This table collects 8 crystals of space group P6_3/mmc. Their elastic constant C12, volume per atom, minimum optical phonon frequency and transverse speed of sound were calculated with SevenNet 0.13.0 at the SevenNet-l3i5 level.

| crystal | C12 (GPa) | volume per atom (Å³) | min. optical phonon at Γ (cm⁻¹) | transverse speed of sound (km/s) |
|---|---|---|---|---|
| TiCuSb | 151.4 | 16.9 | -72.5 | 2.02 |
| Ta2Al3Pt | 145.0 | 15.7 | 61.8 | 2.16 |
| Al5Ni2 | 80.1 | 14.2 | 79.8 | 2.97 |
| GaBiO3 | 122.1 | 13.9 | 51.6 | 2.39 |
| NiPtSi | 239.9 | 12.8 | -155.3 | 2.05 |
| YGaO3 | 110.8 | 12.8 | 99.5 | 3.51 |
| GaInCu2O5 | 130.9 | 12.0 | 36.0 | 2.20 |
| Ta2Al3C4 | 238.9 | 11.3 | -142.6 | 2.82 |

The elastic constant C12 mostly runs against the transverse speed of sound: when the transverse speed of sound is higher, the elastic constant C12 is usually lower. An example that goes the other way: the transverse speed of sound of Ta2Al3C4 (2.82 km/s) is higher than that of Ta2Al3Pt (2.16 km/s), and still Ta2Al3C4 has a higher elastic constant C12, 238.9 GPa compared with 145.0 GPa. The highest transverse speed of sound in this set belongs to YGaO3 (3.51 km/s). The lowest belongs to TiCuSb (2.02 km/s). Some entries in the phonon table may be negative. These are imaginary frequencies, and their presence means that the structure is not stable in this form.